Calculated density of states near the Fermi level and maximum atomic spin moment of point defects in crystals that contain titanium

Listed below are 16 point defects in crystals that contain titanium with their density of states near the Fermi level and maximum atomic spin moment, calculated in the unnamed plane-wave code at the r2SCAN level. Structural relaxation was done in advance, with PBEsol.

```
crystal      crystal structure                                                                defect  DOS within 0.4 eV of the Fermi level (states/eV per atom)  max. spin moment of an atom (μB)
ZrTiCoSi2                I-4m2                                            Mn-doped, cell of 25 atoms                                                      0.557                             4.107
TiMnRh2                Heusler                                   Mn-on-Rh antisite, cell of 32 atoms                                                      0.346                             3.926
TiAs                 NiAs type  Fe-doped, −0.8% biaxial strain in the (0001) plane, cell of 36 atoms                                                      0.690                             2.801
ZrTi2Cr2N5                 R3m                                            Sn-doped, cell of 40 atoms                                                      0.260                             2.383
TiVC2                   P4/mmm                                            Mn-doped, cell of 32 atoms                                                      0.395                             2.279
Ti2Al3Co3                  R3m                                                              8.33% Cd                                                      0.795                             2.140
Ti5VO10                   Amm2                                                                 10% N                                                      0.338                             1.665
TiVTe4                       –                                     Sb-doped, sheet, cell of 36 atoms                                                      0.466                             1.628
ZrHfTi2N4                I-4m2                                             V-doped, cell of 32 atoms                                                      0.380                             1.609
TiNiBi2Se6                  R3                     Ti-on-Bi antisite (site 2 of 2), cell of 30 atoms                                                      0.238                             1.323
Ba2TiRuO6               P4/mmm                            O vacancy (next to 2 Ru), cell of 29 atoms                                                      0.230                             1.188
Ti3VO8                    Cmmm                                      H interstitial, cell of 25 atoms                                                      0.183                             1.040
TiVO4                  P-42_1m                                      H interstitial, cell of 25 atoms                                                      0.274                             0.986
Sr3ZrTiRuO9               P3m1                                                              11.1% La                                                      0.177                             0.968
TiV3O8                    P2/m                                                              8.33% Sc                                                      0.352                             0.939
Hf2TiVO8                  P2/m                                    V-on-Hf antisite, cell of 24 atoms                                                      0.170                             0.869
```

Mn-doped ZrTiCoSi2 shows the largest maximum atomic spin moment in the table, 4.107 μB. The smallest maximum atomic spin moment, 0.869 μB, belongs to the V-on-Hf antisite in Hf2TiVO8. As a tendency, the crystals with the higher densities of states near the Fermi level also have the larger maximum atomic spin moments. The tendency does not hold for V-doped ZrHfTi2N4 compared with Sn-doped ZrTi2Cr2N5. Although the density of states near the Fermi level of V-doped ZrHfTi2N4 is higher, at 0.380 states/eV per atom against 0.260 states/eV per atom, its maximum atomic spin moment of 1.609 μB is smaller than the 2.383 μB of Sn-doped ZrTi2Cr2N5. A similar density of states near the Fermi level does not imply a similar maximum atomic spin moment: the Mn-on-Rh antisite in TiMnRh2 has 0.346 states/eV per atom and 3.926 μB, TiV3O8 with 8.33% Sc has 0.352 states/eV per atom and 0.939 μB.